This table lists the surface energy and work function of 14 films with (0001) faces, calculated with r2SCAN in VASP 6.6.1.

```
crystal         crystal structure    film  surface energy (J/m²)  work function (eV)
Te(0001)                   P3_121  11.9 Å                   0.48               5.646
HfNi3(0001)                  R-3m  19.0 Å                   2.37               4.575
WSn2(0001)                 P6_222   5.0 Å                   1.00               4.452
AlGa8Ni6(0001)                R-3   9.7 Å                   1.59               4.452
Ag(0001)                 P6_3/mmc  11.7 Å                   0.92               4.426
Ti4Al3(0001)               P6_3/m   6.7 Å                   1.90               4.390
PaPt3(0001)              P6_3/mmc  10.1 Å                   1.44               4.345
In3Ag2(0001)                P-3m1  11.7 Å                   0.50               4.274
WSi2(0001)                 P6_222   8.8 Å                   2.05               4.189
WMo2(0001)              CdI2 type   8.2 Å                   3.36               4.127
MoSi2(0001)                P6_222  11.0 Å                   2.12               4.118
LiHg3(0001)              P6_3/mmc   9.6 Å                   0.46               3.874
Mg3Sn(0001)              P6_3/mmc   5.2 Å                   0.57               3.859
ThCd3(0001)              P6_3/mmc   9.8 Å                   0.98               3.530
```

No systematic connection between the surface energy and the work function is apparent in these data. Values of the work function lie between 3.530 eV, for ThCd3(0001), and 5.646 eV, for Te(0001).